Calculated values of lattice parameter c and minimum direct gap are given below for 8 crystals of space group P-42m. All were obtained with PBE using CP2K 2026.2.

```
crystal       c (Å)  minimum direct gap (eV)
ZrHf3Se8       6.71                    0.436
Zr2HfTiSe8     6.46                    0.208
Zr2HfTiS8      6.13                    0.662
NaLi2TiCuSe4   5.74                    1.823
Zr3HfO8        5.27                    4.216
ZrHf2TiO8      5.09                    3.374
Zr2HfTiO8      5.07                    3.394
YScAl2N4       4.78                    1.756
```

Where the minimum direct gap is larger, the lattice parameter c is, as a rule, smaller. An exception is formed by Zr3HfO8 and YScAl2N4: the minimum direct gap of Zr3HfO8 (4.216 eV) is larger than that of YScAl2N4 (1.756 eV), yet its lattice parameter c (5.27 Å) is larger than that of YScAl2N4 (4.78 Å). Among the crystals listed, Zr3HfO8 has the largest minimum direct gap, at 4.216 eV, and Zr2HfTiSe8 the smallest, at 0.208 eV. In the series Zr2HfTiO8 3.394 eV, Zr2HfTiS8 0.662 eV, Zr2HfTiSe8 0.208 eV, a single element is replaced by the next one down its group, and the minimum direct gap falls at each step. When the 3 crystals that contain oxygen are taken separately, their mean minimum direct gap is 3.661 eV, against 0.977 eV for all others.